### A table of formation energy and mean nearest-neighbour distance for crystals that contain cobalt

This table covers 9 crystals that contain cobalt. The formation energy and mean nearest-neighbour distance shown for each were computed with MACE-MPA-0, and the runs were done in MACE.

```json
[
  {"crystal": "Al4Co", "structure": "I4/m", "formation energy (eV/atom)": -0.18, "mean nearest-neighbour distance (Å)": 2.65},
  {"crystal": "Co2Ge", "structure": "P6_3/mmc", "formation energy (eV/atom)": -0.10, "mean nearest-neighbour distance (Å)": 2.38},
  {"crystal": "Nb2Co7Mo4", "structure": "R3m", "formation energy (eV/atom)": -0.09, "mean nearest-neighbour distance (Å)": 2.49},
  {"crystal": "Co2NiSi6", "structure": "C2/m", "formation energy (eV/atom)": -0.47, "mean nearest-neighbour distance (Å)": 2.32},
  {"crystal": "MnCo2Ni3", "structure": "C2/m", "formation energy (eV/atom)": -0.02, "mean nearest-neighbour distance (Å)": 2.47},
  {"crystal": "Co2PtRuSi8", "structure": "Pmmm", "formation energy (eV/atom)": -0.43, "mean nearest-neighbour distance (Å)": 2.35},
  {"crystal": "CoNiIr2Si4", "structure": "Pm", "formation energy (eV/atom)": -0.61, "mean nearest-neighbour distance (Å)": 2.35},
  {"crystal": "CoMo2", "structure": "Fmmm", "formation energy (eV/atom)": 0.08, "mean nearest-neighbour distance (Å)": 2.55},
  {"crystal": "Co3Cu", "structure": "Cmmm", "formation energy (eV/atom)": 0.12, "mean nearest-neighbour distance (Å)": 2.49}
]
```

On the whole, a higher formation energy goes with a larger mean nearest-neighbour distance, but not in every case. The trend does not hold for MnCo2Ni3 and Al4Co. With −0.02 eV/atom against −0.18 eV/atom, MnCo2Ni3 has the higher formation energy, and still its mean nearest-neighbour distance, at 2.47 Å, is smaller than that of Al4Co, at 2.65 Å. In this table, Al4Co has the largest mean nearest-neighbour distance, at 2.65 Å, and Co2NiSi6 the smallest, at 2.32 Å.